Computed band gaps for crystals of space group C2 that contain aluminium

I computed the band gaps for 15 crystals of space group C2 that contain aluminium with PBE, using CP2K, and collect the results in the following table. Before these calculations, I relaxed the crystal structures with PBEsol. Unlike the other columns, the mean atomic mass comes from the formula and not from any calculation.

| crystal | mean atomic mass (u) | band gap (eV) |
|---|---|---|
| Al2B3N5 | 15.64 | 3.341 |
| NaLiAl2Si4O12 | 19.41 | 5.539 |
| Al3AsP2O12 | 22.77 | 4.482 |
| AlGaP2O8 | 23.89 | 4.911 |
| Al3As2PO12 | 25.21 | 4.131 |
| YAlSi2O7 | 25.82 | 4.974 |
| LiAl4Cu3O8 | 27.09 | 1.170 |
| Sc2AlInN4 | 35.97 | 1.620 |
| Al2In2S5O | 45.99 | 0.760 |
| TaNbAl6 | 54.47 | 0.000 |
| Al5Ga2As7 | 57.06 | 1.532 |
| Zn2Al3InSe8 | 68.45 | 1.801 |
| Al3InCd2Se8 | 75.17 | 1.746 |
| Al3Ga2Sb5 | 82.92 | 0.905 |
| Al3InHg2Se8 | 87.77 | 1.338 |

The band gap ranges from 0.000 eV for TaNbAl6 up to 5.539 eV for NaLiAl2Si4O12. Crystals with a higher mean atomic mass mostly have a smaller band gap.

The tendency does not hold for Zn2Al3InSe8 and LiAl4Cu3O8: although the mean atomic mass of Zn2Al3InSe8 (68.45 u) is higher than that of LiAl4Cu3O8 (27.09 u), the band gap of Zn2Al3InSe8 (1.801 eV) is larger than that of LiAl4Cu3O8 (1.170 eV). The 3 crystals that contain phosphorus have a mean band gap of 4.508 eV. For the others the mean is 2.061 eV.

I keep in mind that PBE usually gives band gaps smaller than those measured.